I calculated the band gap and ionisation energy of 15 sheets that contain selenium with rev-vdW-DF2 in Quantum ESPRESSO 7.5, and the table below lists the results.

| crystal | form | band gap (eV) | ionisation energy (eV) |
|---|---|---|---|
| Sn3Se2S4 | 2 layers | 0.760 | 6.3 |
| AlIn2Se3 | single layer | 1.845 | 6.2 |
| PbSeO3 | 2 layers | 3.183 | 6.1 |
| ZrSn2Se6 | single layer | 0.217 | 6.0 |
| Ti2Tl2AsPSe10 | 2 layers | 0.837 | 5.9 |
| PtSe2 | single layer | 1.282 | 5.9 |
| Hf3Se5S | 2 layers | 0.627 | 5.8 |
| ZrHf4Se10 | 2 layers | 0.457 | 5.8 |
| ZrSe2 | 4 layers | 0.278 | 5.7 |
| InSe | single layer | 1.640 | 5.6 |
| MoSe2 | turned 180°, Se over Mo | 1.202 | 5.4 |
| Sc2Te2Se | single layer | 0.273 | 5.4 |
| WSe2 | parallel, Se over a hollow | 1.380 | 5.2 |
| Mg2Al2Se5 | 2 layers | 1.287 | 5.2 |
| W2SeS3 | 4 layers | 1.000 | 5.0 |

The ionisation energy runs from 5.0 eV for W2SeS3 up to 6.3 eV for Sn3Se2S4. I find no clear relation between the band gap and the ionisation energy in this table.